# Crystals that contain titanium and their calculated density, volume per atom and minimum direct gap

The table lists the density, volume per atom and minimum direct gap of 8 crystals that contain titanium, calculated with revPBE in SIESTA. Mean atomic masses were determined from the formulas and are not computed results. Calculations of this kind do not establish whether all of these crystals can be made, and some of them exist only on paper.

<table>
<tr><th>crystal</th><th>structure</th><th>density (g/cm³)</th><th>mean atomic mass (u)</th><th>volume per atom (Å³)</th><th>minimum direct gap (eV)</th></tr>
<tr><td>Ti2GeO6</td><td>C222</td><td>2.50</td><td>29</td><td>19.5</td><td>3.597</td></tr>
<tr><td>TiPtSi</td><td>half-Heusler</td><td>8.64</td><td>90</td><td>17.4</td><td>1.757</td></tr>
<tr><td>TiO2</td><td>Pnma</td><td>2.58</td><td>27</td><td>17.1</td><td>3.163</td></tr>
<tr><td>PbTiO3</td><td>P4mm</td><td>6.89</td><td>61</td><td>14.6</td><td>2.859</td></tr>
<tr><td>ZrTi2Pb3O9</td><td>Cmmm</td><td>7.79</td><td>64</td><td>13.5</td><td>2.176</td></tr>
<tr><td>Ti2SnPbO6</td><td>P4/mmm</td><td>6.83</td><td>52</td><td>12.6</td><td>1.339</td></tr>
<tr><td>BaCaTi2O6</td><td>Cmcm</td><td>4.88</td><td>37</td><td>12.6</td><td>1.793</td></tr>
<tr><td>TiO2</td><td>Pbcn</td><td>4.15</td><td>27</td><td>10.7</td><td>2.619</td></tr>
</table>

Crystals with a larger minimum direct gap tend to have a lower density. PbTiO3 and BaCaTi2O6 run counter to this trend. The minimum direct gap is 2.859 eV for PbTiO3 and 1.793 eV for BaCaTi2O6, whereas the density is 6.89 g/cm³ and 4.88 g/cm³, so that the density of PbTiO3 is higher despite its larger minimum direct gap.